# Computed formation energy and band gap for crystals that contain potassium

The table gives the formation energy and band gap calculated for 15 crystals that contain potassium. The calculations were performed with GPAW at the r2SCAN level. The mean atomic mass was obtained from the formula and not from the calculations.

| crystal | mean atomic mass (u) | formation energy (eV/atom) | band gap (eV) |
|---|---|---|---|
| KIn2SbC (P4mm) | 81 | 0.411 | 0.0 |
| K2AgF4 (I4/mmm) | 37 | -2.259 | 0.0 |
| KIn2AsC (P4mm) | 71 | 0.314 | 0.0 |
| KAsTe2 (P4/mbm) | 92 | -0.302 | 0.0 |
| K2Au3 (Immm) | 134 | -0.377 | 0.0 |
| KIn6Ag4 (P-6m2) | 105 | -0.127 | 0.0 |
| K3AuSi3Ge (Pmn2_1) | 59 | -0.229 | 1.0 |
| K2PtC2 (P-3m1) | 59 | -0.227 | 1.1 |
| K6NbVSe8 (R3) | 63 | -1.285 | 1.6 |
| K2TaNbO6 (P4/mmm) | 45 | -2.855 | 2.0 |
| K2PdH4 (I4/mmm) | 27 | -0.364 | 3.0 |
| KH2N (P4_2/ncm) | 14 | -0.407 | 3.1 |
| KYHf2O6 (P4/mmm) | 58 | -3.426 | 3.7 |
| KSeCN (Pbcm) | 36 | -0.433 | 4.1 |
| KAlMo2O8 (P-3m1) | 32 | -2.452 | 4.2 |

For K2PtC2 and KYHf2O6, the mean atomic mass is practically identical, at 59 u and 58 u, whereas the band gap differs markedly, at 1.1 eV and 3.7 eV. Crystals with a higher mean atomic mass tend to have a smaller band gap.

A deviation is observed for K6NbVSe8 compared with K2AgF4. Its mean atomic mass is higher (63 u against 37 u), but its band gap (1.6 eV) is larger than that of K2AgF4 (0.0 eV). When the crystals are grouped, the 3 that contain oxygen show a mean band gap of 3.3 eV, while the remainder show 1.2 eV.